### Results for crystals with the half-Heusler structure: lattice parameter a, band gap, effective hole mass and effective electron mass

Below are 8 crystals with the half-Heusler structure with their lattice parameter a, band gap, effective hole mass and effective electron mass, each calculated with LAK using VASP.

| crystal | a (Å) | band gap (eV) | hole mass (mₑ) | electron mass (mₑ) |
|---|---|---|---|---|
| ZrAlAu | 6.348 | 0.896 | 0.340 | 0.48 |
| HfPtSi | 6.099 | 1.608 | 0.380 | 1.13 |
| TaRuAs | 5.996 | 0.920 | 0.637 | 0.22 |
| TaRuP | 5.874 | 1.002 | 0.639 | 0.31 |
| TaRuBi | 6.352 | 0.717 | 0.663 | 0.16 |
| HfAlAu | 6.289 | 0.881 | 0.836 | 0.44 |
| TiNiSi | 5.597 | 0.908 | 0.967 | 1.00 |
| TiAlAu | 6.119 | 0.890 | 1.494 | 0.86 |

The lattice parameter a spans from 5.597 Å for TiNiSi to 6.352 Å for TaRuBi. As a rule, the band gap is smaller where the lattice parameter a is larger, with some exceptions. Compare HfPtSi and TiNiSi. The lattice parameter a is larger for HfPtSi (6.099 Å against 5.597 Å), but the band gap of HfPtSi is larger (1.608 eV against 0.908 eV), contrary to the trend. In the series TiAlAu 6.119 Å, ZrAlAu 6.348 Å, HfAlAu 6.289 Å, with one element changing down its group, the lattice parameter a does not follow a single direction.